## Lattice parameter a and c/a ratio across crystals of space group I4/mcm that contain oxygen

Below, 6 crystals of space group I4/mcm that contain oxygen are compared by their lattice parameter a and c/a ratio. Every entry is a calculated result, obtained with PBEsol in the unnamed plane-wave code.

| crystal | a (Å) | c/a |
|---|---|---|
| SrTiO3 | 5.49 | 1.423 |
| CaTiO3 | 5.34 | 1.453 |
| SrRuO3 | 5.48 | 1.442 |
| SrMoO3 | 5.58 | 1.416 |
| SrHfO3 | 5.71 | 1.447 |
| SrZrO3 | 5.74 | 1.451 |

Knowing the c/a ratio of a crystal in this table says little about its lattice parameter a. The series SrTiO3 5.49 Å, SrZrO3 5.74 Å, SrHfO3 5.71 Å shows no steady trend in the lattice parameter a as one element moves down its group. The lattice parameter a ranges from 5.34 Å for CaTiO3 to 5.74 Å for SrZrO3.